Calculated maximum atomic spin moments of crystals of space group Amm2

For 12 crystals of space group Amm2, the maximum atomic spin moments were calculated with LDA in GPAW 26.7.0, and the results are collected in the following table. The structures used here had previously been relaxed with PBE. The mean atomic mass given in the table is not a result of the calculations but follows directly from the formula.

```
crystal      mean atomic mass (u)  max. spin moment of an atom (μB)
TaCo5IrMo                    95.5                             0.000
Fe2CoPt                      91.4                             2.653
Fe8Te6SeS                    82.7                             1.779
Ga2FeAg                      75.8                             2.208
Mn5NiGeSn                    65.6                             1.834
Co9Cu                        59.4                             1.587
Ti4Ga2FeCo5                  56.8                             1.436
ZrHf2MoO8                    56.0                             1.610
Ti4Ga2Fe5Co                  55.8                             1.521
KHf2FeO6                     54.8                             3.801
V2PBr                        53.2                             1.330
Li4Fe3MoP4                   34.6                             1.008
```

The values of the maximum atomic spin moment extend from 0.000 μB, obtained for TaCo5IrMo, up to 3.801 μB, obtained for KHf2FeO6. No clear relation between the mean atomic mass and the maximum atomic spin moment can be discerned in this table. Of the crystals listed, 3 contain molybdenum. Their mean maximum atomic spin moment is 0.873 μB, against 2.017 μB for the others. The crystals Ti4Ga2Fe5Co and KHf2FeO6 have nearly the same mean atomic mass (55.8 u and 54.8 u), yet their maximum atomic spin moments differ clearly (1.521 μB and 3.801 μB).